Below you find the density, volume per atom and lattice parameter c of 9 crystals of space group Fmm2 that contain chlorine. None of these values were measured. They were calculated with PET-OMat-S in UPET.

```json
[
  {"crystal": "Cu2GeP2Cl2", "density (g/cm³)": 3.76, "volume per atom (Å³)": 21.0, "c (Å)": 12.453},
  {"crystal": "Cu2SnP2Cl2", "density (g/cm³)": 3.98, "volume per atom (Å³)": 22.6, "c (Å)": 12.989},
  {"crystal": "Cu2SiP2Cl2", "density (g/cm³)": 2.93, "volume per atom (Å³)": 23.3, "c (Å)": 13.409},
  {"crystal": "Na3VSb2Cl2", "density (g/cm³)": 3.33, "volume per atom (Å³)": 27.1, "c (Å)": 11.305},
  {"crystal": "Na3VP2Cl2", "density (g/cm³)": 1.83, "volume per atom (Å³)": 28.7, "c (Å)": 12.016},
  {"crystal": "Na3VAs2Cl2", "density (g/cm³)": 2.38, "volume per atom (Å³)": 29.7, "c (Å)": 12.106},
  {"crystal": "Rb2SnBr3Cl3", "density (g/cm³)": 3.39, "volume per atom (Å³)": 34.6, "c (Å)": 10.794},
  {"crystal": "Cs2Au2Br5Cl", "density (g/cm³)": 4.94, "volume per atom (Å³)": 36.8, "c (Å)": 11.136},
  {"crystal": "Cs2SnI3Cl3", "density (g/cm³)": 3.76, "volume per atom (Å³)": 42.8, "c (Å)": 11.723}
]
```

A pattern appears when we sort by volume per atom. As the volume per atom becomes larger, the lattice parameter c mostly becomes smaller. Some crystals may break the pattern. The trend has exceptions, and Cu2SiP2Cl2 and Cu2GeP2Cl2 are one example. Cu2SiP2Cl2 has a larger volume per atom than Cu2GeP2Cl2 (23.3 Å³ versus 21.0 Å³). Still, the lattice parameter c of Cu2SiP2Cl2 is larger (13.409 Å versus 12.453 Å). Likewise, Na3VAs2Cl2 and Na3VSb2Cl2 do not fit the tendency. The volume per atom of Na3VAs2Cl2, 29.7 Å³, is larger than the 27.1 Å³ of Na3VSb2Cl2. Even so, Na3VAs2Cl2 has the larger lattice parameter c. Its value is 12.106 Å, while Na3VSb2Cl2 has 11.305 Å.